Calculated net spin moment per atom and density of states near the Fermi level of films with (101) faces that contain nickel

The table below lists the calculated net spin moment per atom and density of states near the Fermi level of 7 films with (101) faces that contain nickel, obtained with PBEsol in VASP.

| crystal | crystal structure | film | net moment per atom (μB) | DOS within 0.2 eV of the Fermi level (states/eV per atom) |
|---|---|---|---|---|
| NbNiGe2(101) | P4/nmm | 10.1 Å | 0.00 | 0.8 |
| TlNi2SO(101) | – | 7 Å, O at the surface | 0.11 | 0.9 |
| Al2Fe3Ni5(101) | – | 10 Å, Al at the surface | 0.94 | 0.7 |
| Fe3Ni5Ru2(101) | – | 10 Å, Ru at the surface | 1.15 | 1.2 |
| Fe3Ni5Pt2(101) | – | 10 Å, Pt at the surface | 1.15 | 0.9 |
| FeNi(101) | – | 10 Å, Fe at the surface | 1.64 | 0.9 |
| Mn2Fe3Ni5(101) | – | 10 Å, Mn at the surface | 1.77 | 0.8 |

Knowing the net spin moment per atom of a crystal here tells us little about its density of states near the Fermi level. Of all entries, Mn2Fe3Ni5(101) shows the largest net spin moment per atom, 1.77 μB, and NbNiGe2(101) the smallest, 0.00 μB.